**Calculated bulk modulus and Young's modulus, crystals that contain yttrium**

Below are bulk modulus and Young's modulus for 17 crystals that contain yttrium. All numbers come from our own SevenNet-l3i5+D3(BJ) calculations in SevenNet.

| crystal | bulk modulus (GPa) | Young's modulus (GPa) |
|---|---|---|
| YSc5N6 (P2/m) | 198.1 | 336.5 |
| YSc5In2N8 (R3m) | 191.9 | 275.6 |
| Y2HfTiO7 (Imma) | 186.1 | 239.8 |
| Y2AlGa3In2O12 (R3) | 171.5 | 180.8 |
| YGaO3 (R32) | 162.8 | 164.6 |
| Lu3YO6 (Pm) | 151.1 | 127.8 |
| Y4NbBi2SbO14 (C2/m) | 150.8 | 190.4 |
| Y2SiGeO7 (C2/m) | 129.1 | 130.8 |
| La3YO6 (Pm) | 115.5 | 73.4 |
| YNiSb (half-Heusler) | 109.3 | 101.9 |
| YPtSb (half-Heusler) | 107.7 | 107.8 |
| RbY2AgF8 (P2_1/m) | 60.2 | 59.5 |
| YInH6O6 (P-6) | 59.8 | 23.5 |
| RbY2AgF8 (P2/m) | 59.3 | 65.0 |
| Li2YBiS4 (C2/m) | 51.2 | 68.8 |
| YTaBr4Cl4 (P2) | 12.3 | 13.3 |
| YTaBr3Cl5 (P1) | 11.4 | 12.6 |

The Young's modulus and the bulk modulus tend to rise together here: a higher Young's modulus usually comes with a higher bulk modulus. Compare Y4NbBi2SbO14 with YGaO3: the Young's modulus of Y4NbBi2SbO14 is higher (190.4 GPa against 164.6 GPa), and still its bulk modulus is lower, at 150.8 GPa against 162.8 GPa. The comparison of YPtSb with La3YO6 yields a further exception. Here YPtSb shows the higher Young's modulus, 107.8 GPa against 73.4 GPa for La3YO6, and still its bulk modulus is lower, namely 107.7 GPa rather than 115.5 GPa. The bulk modulus is highest for YSc5N6 (198.1 GPa) and lowest for YTaBr3Cl5 (11.4 GPa).